Crystals that contain oxygen, calculated Fermi velocity and maximum atomic spin moment

The following table contains calculated Fermi velocity and maximum atomic spin moment for 9 crystals that contain oxygen. The calculations used LDA as implemented in CP2K.

```
crystal            mean Fermi velocity (×10⁵ m/s)  max. spin moment of an atom (μB)
MnO (rock salt)                             4.666                              4.31
NiO (rock salt)                             4.260                              0.00
GaCuO2 (P-6m2)                              3.430                              0.25
FeO (rock salt)                             3.382                              3.67
ZnFeO2 (P4/mmm)                             2.281                              3.70
ZnCuO2 (P-4m2)                              2.190                              0.54
FePbO2 (P4/mmm)                             1.771                              3.60
FeO (zinc blende)                           1.740                              3.65
NaNiO2 (C2/m)                               1.447                              0.69
```

The Fermi velocity does not vary in any consistent way with the maximum atomic spin moment among these crystals. The maximum atomic spin moment of FeO (rock salt) (3.67 μB) is close to that of FePbO2 (3.60 μB). Their Fermi velocity, however, differs clearly, at 3.382 ×10⁵ m/s and 1.771 ×10⁵ m/s. MnO has the highest Fermi velocity in the table, 4.666 ×10⁵ m/s. The lowest value, 1.447 ×10⁵ m/s, belongs to NaNiO2.